Table below has 16 films that contain selenium. Columns: electron affinity and minimum direct gap. All values calculated with PBEsol in ABINIT 10.8.3.

```json
[
  {"crystal": "Li2Se(111)", "crystal structure": "antifluorite", "film": "13.7 Å", "electron affinity (eV)": 1.476, "minimum direct gap (eV)": 3.163},
  {"crystal": "ScAl5SeC3S2(10-10)", "crystal structure": "–", "film": "10 Å, Sc at the surface", "electron affinity (eV)": 1.966, "minimum direct gap (eV)": 1.539},
  {"crystal": "Be4CdSe2S3(11-20)", "crystal structure": "R3m", "film": "7.2 Å", "electron affinity (eV)": 3.384, "minimum direct gap (eV)": 2.682},
  {"crystal": "LiAgSe(100)", "crystal structure": "P2_1", "film": "8.2 Å", "electron affinity (eV)": 3.473, "minimum direct gap (eV)": 1.740},
  {"crystal": "Al5GaSeC3S2(10-10)", "crystal structure": "–", "film": "10 Å, Ga at the surface", "electron affinity (eV)": 3.617, "minimum direct gap (eV)": 1.441},
  {"crystal": "Al5InSeC3S2(10-10)", "crystal structure": "–", "film": "10 Å, In at the surface", "electron affinity (eV)": 3.691, "minimum direct gap (eV)": 0.965},
  {"crystal": "ZnSe(110)", "crystal structure": "–", "film": "8 Å, Se at the surface", "electron affinity (eV)": 3.782, "minimum direct gap (eV)": 1.905},
  {"crystal": "Hg2SeS(11-20)", "crystal structure": "P3m1", "film": "4.3 Å", "electron affinity (eV)": 4.069, "minimum direct gap (eV)": 1.450},
  {"crystal": "Hf2SeO3(001)", "crystal structure": "–", "film": "10 Å, Se at the surface", "electron affinity (eV)": 4.110, "minimum direct gap (eV)": 2.138},
  {"crystal": "Sc2GeTe3Se(010)", "crystal structure": "Imm2", "film": "8.7 Å", "electron affinity (eV)": 4.242, "minimum direct gap (eV)": 0.662},
  {"crystal": "Hg5TeSe2S2(100)", "crystal structure": "Imm2", "film": "4.3 Å", "electron affinity (eV)": 4.295, "minimum direct gap (eV)": 0.857},
  {"crystal": "BaTiAg2Se4(001)", "crystal structure": "I222", "film": "12.6 Å", "electron affinity (eV)": 4.345, "minimum direct gap (eV)": 0.722},
  {"crystal": "CdSe(110)", "crystal structure": "zinc blende", "film": "8.6 Å", "electron affinity (eV)": 4.367, "minimum direct gap (eV)": 1.341},
  {"crystal": "ZnHg4Se5(11-20)", "crystal structure": "R3m", "film": "6.4 Å", "electron affinity (eV)": 4.519, "minimum direct gap (eV)": 0.850},
  {"crystal": "TeSe(100)", "crystal structure": "C2", "film": "22.3 Å", "electron affinity (eV)": 4.859, "minimum direct gap (eV)": 0.489},
  {"crystal": "Ti3Sn3Se2S10(110)", "crystal structure": "–", "film": "8 Å, Se at the surface", "electron affinity (eV)": 5.525, "minimum direct gap (eV)": 0.555}
]
```

Minimum direct gap and electron affinity tend to move in opposite directions here. There are exceptions. One case that does not fit: Hf2SeO3(001) against Al5GaSeC3S2(10-10). The minimum direct gap of Hf2SeO3(001) is larger (2.138 eV against 1.441 eV). Its electron affinity is larger (4.110 eV against 3.617 eV). For minimum direct gap, Li2Se(111) is at the top with 3.163 eV and TeSe(100) at the bottom with 0.489 eV. Of these crystals, 3 contain tellurium. Their minimum direct gaps average 0.669 eV, against 1.576 eV for the others.